Calculated effective electron mass and minimum direct gap of crystals that contain tin

This table holds calculated effective electron mass and minimum direct gap for 14 crystals that contain tin. The method was PBE, run in CP2K. The mean atomic mass comes from the formula alone. No calculation is needed for it.

```
crystal            structure  mean atomic mass (u)  electron mass (mₑ)  minimum direct gap (eV)
Hf3SnO8                 Cmmm                  65.2               0.512                     2.72
MgCdSn2O6                 Cm                  47.0               0.220                     1.15
ZrHfSnO6                P3m1                  53.8               0.693                     3.02
ZrHfSn2O8               Pmmm                  52.9               0.288                     1.61
HfSiSnO6                  P2                  46.8               0.909                     3.46
GeSnO4                  P6_3                  42.6               0.452                     2.27
Si3SnC4                  R3m                  31.4               0.299                     2.12
HfSi2SnO8                 P3                  40.1               1.026                     3.40
Ge3SnSe2S2              Imm2                  69.8               0.165                     0.42
Ge2SnTe2Se              P3m1                  99.7               0.301                     0.54
BaSrHfSnO6             F-43m                  61.8               0.352                     3.46
Na4SnO4                  P-1                  30.5               0.385                     2.21
ZrSnO3      cubic perovskite                  51.6               0.251                     1.74
SnPO3                 P2_1/c                  39.5               1.226                     3.87
```

The effective electron mass tends to follow the minimum direct gap. It is mostly larger where the minimum direct gap is larger. BaSrHfSnO6 and Hf3SnO8 break the tendency. With 3.46 eV, the minimum direct gap of BaSrHfSnO6 is larger than the 2.72 eV of Hf3SnO8. Its effective electron mass, 0.352 mₑ, is smaller than the 0.512 mₑ of Hf3SnO8. ZrSnO3 and Ge2SnTe2Se form another exception. ZrSnO3 has the larger minimum direct gap, 1.74 eV against 0.54 eV. Its effective electron mass is nonetheless smaller, 0.251 mₑ against 0.301 mₑ. For SnPO3, the effective electron mass is 1.226 mₑ. No other crystal here reaches that. At the other end stands Ge3SnSe2S2, with 0.165 mₑ.